This table holds calculated effective electron mass, band gap and effective hole mass for 8 crystals of three elements. The calculations used WC and were run in FLEUR. I took the structures from an earlier relaxation with HSE06.

| crystal | structure | electron mass (mₑ) | band gap (eV) | hole mass (mₑ) |
|---|---|---|---|---|
| ScInS2 | P6_3/mmc | 0.409 | 0.416 | 0.3 |
| MgBeC | half-Heusler | 0.284 | 0.893 | 0.4 |
| AuIrS2 | R-3m | 0.377 | 0.938 | 0.6 |
| SrMgO2 | P4/mmm | 0.272 | 1.871 | 1.0 |
| Rb2PtCl6 | Fm-3m | 0.835 | 1.976 | 2.8 |
| Cs2PtCl6 | Fm-3m | 1.012 | 2.123 | 3.8 |
| Ca2GeO4 | I4/mmm | 0.423 | 3.271 | 1.2 |
| ScAlO3 | R-3c | 2.290 | 3.992 | 0.9 |

The effective electron mass is largest for ScAlO3 (2.290 mₑ) and smallest for SrMgO2 (0.272 mₑ). Crystals with a larger effective electron mass mostly have a larger band gap as well. An exception to this is ScInS2. Its effective electron mass (0.409 mₑ) is larger than that of SrMgO2 (0.272 mₑ), yet its band gap (0.416 eV) is smaller than the 1.871 eV of SrMgO2.